This page lists the mean nearest-neighbour distance and Fermi velocity of 10 crystals that contain copper. I calculated all values with PBE in SIESTA.

```
crystal,mean nearest-neighbour distance (Å),mean Fermi velocity (×10⁵ m/s)
TiTaCu2 (Heusler),2.6802,2.0
Ti2AlCu (P3m1),2.6985,2.6
CuRuW2 (I4/mmm),2.7151,3.3
Cu2AgRh (P3m1),2.6137,4.2
NiCu2 (I4/mmm),2.5209,4.4
Al2NiCu (P3m1),2.5036,5.3
Cu2AgBi (F-43m),2.8660,7.5
CuAuSnBi (P3m1),2.7432,7.8
Cu2Pt (CdI2 type),2.5861,8.2
Al2CuPt (P-3m1),2.5729,8.3
```

The highest Fermi velocity in the table belongs to Al2CuPt (8.3 ×10⁵ m/s), the lowest to TiTaCu2 (2.0 ×10⁵ m/s). I looked for a link between mean nearest-neighbour distance and Fermi velocity here and did not find a clear one.